Table contents: mean nearest-neighbour distance and density of 6 crystals of three elements, from HSE03 calculations performed with the unnamed plane-wave code.

| crystal | mean nearest-neighbour distance (Å) | density (g/cm³) |
|---|---|---|
| Al2SbAs (P4/mmm) | 2.7530 | 5.0 |
| KCu4S3 (P4/mmm) | 2.4617 | 4.6 |
| SiSnP2 (I-42d) | 2.4014 | 4.0 |
| ZnSiP2 (I-42d) | 2.2872 | 3.4 |
| CuSiP2 (I-42d) | 2.2629 | 3.6 |
| Si4GeC3 (P-43m) | 1.9930 | 3.6 |

The highest density is found for Al2SbAs, the lowest density for ZnSiP2. In most cases the mean nearest-neighbour distance is larger where the density is higher. For Si4GeC3 and ZnSiP2 the trend does not hold: Si4GeC3 has the higher density (3.6 g/cm³, 3.4 g/cm³ for ZnSiP2), and its mean nearest-neighbour distance of 1.9930 Å is smaller than the 2.2872 Å of ZnSiP2. Crystals that contain phosphorus (3 in total) show a mean density of 3.7 g/cm³, compared with 4.4 g/cm³ for the others.